For 10 films that contain selenium, mean nearest-neighbour distance and work function were calculated with PBEsol using the unnamed plane-wave code. The results are given below.

```
crystal            crystal structure                     film  mean nearest-neighbour distance (Å)  work function (eV)
LaSe(110)                  rock salt                   12.8 Å                                 2.96                 2.4
SnPb4Se5(11-20)                 R-3m                    6.4 Å                                 2.81                 4.1
IrSnSe(010)                   P2_1/c                    9.5 Å                                 2.47                 4.5
GeSe2(110)                         –   7 Å, Se at the surface                                 2.43                 4.8
Co3Se4(001)                     C2/m                    5.3 Å                                 2.18                 5.0
Ti2Nb2SeO7(100)                    –  13 Å, Se at the surface                                 1.99                 5.1
PdSe(11-20)                NiAs type                    7.6 Å                                 2.52                 5.1
Ni3Se4(001)                     C2/m                   15.8 Å                                 2.33                 5.2
Co3Se3S(001)                       –   11 Å, S at the surface                                 2.21                 5.3
Ti3Ir3Se2O10(100)                  –  10 Å, Se at the surface                                 2.02                 5.8
```

Ti3Ir3Se2O10(100) has the largest work function, at 5.8 eV. LaSe(110) has the smallest, at 2.4 eV. Where the work function is larger, the mean nearest-neighbour distance is usually smaller. The tendency does not hold for Co3Se3S(001) compared with Ti2Nb2SeO7(100). With work function values of 5.3 eV and 5.1 eV, their mean nearest-neighbour distances are 2.21 Å and 1.99 Å, so the mean nearest-neighbour distance of Co3Se3S(001) is larger.